Table of mean nearest-neighbour distance, density of states near the Fermi level and band gap for crystals of space group Cm that contain lead

I used VASP 6.6.1 with PBE to calculate the mean nearest-neighbour distance, density of states near the Fermi level and band gap of 9 crystals of space group Cm that contain lead, and the table lists the results.

```
crystal     mean nearest-neighbour distance (Å)  DOS within 0.2 eV of the Fermi level (states/eV per atom)  band gap (eV)
BaSr3Pb4                                 3.3485                                                      0.459           0.00
Si2SnPb5                                 2.6444                                                      0.252           0.00
Pt2Pb3SeS4                               2.6763                                                      0.402           0.00
GeSn2Pb3                                 2.8126                                                      0.224           0.00
GePb3C6                                  1.8183                                                      0.283           0.00
SiGe3Pb2                                 2.5427                                                      0.133           0.00
Si5Sn2Pb                                 2.5078                                                      0.069           0.00
Ge3Sn5Pb2                                2.7000                                                      0.146           0.00
Si3Pb5C2                                 2.3689                                                      0.373           0.00
```

BaSr3Pb4 has the largest mean nearest-neighbour distance in the table, at 3.3485 Å, while GePb3C6 has the smallest, at 1.8183 Å. Across this set, the mean nearest-neighbour distance gives no reliable indication of the density of states near the Fermi level. The mean nearest-neighbour distance does not separate Pt2Pb3SeS4 and Ge3Sn5Pb2 (2.6763 Å against 2.7000 Å), but the density of states near the Fermi level does, at 0.402 states/eV per atom and 0.146 states/eV per atom.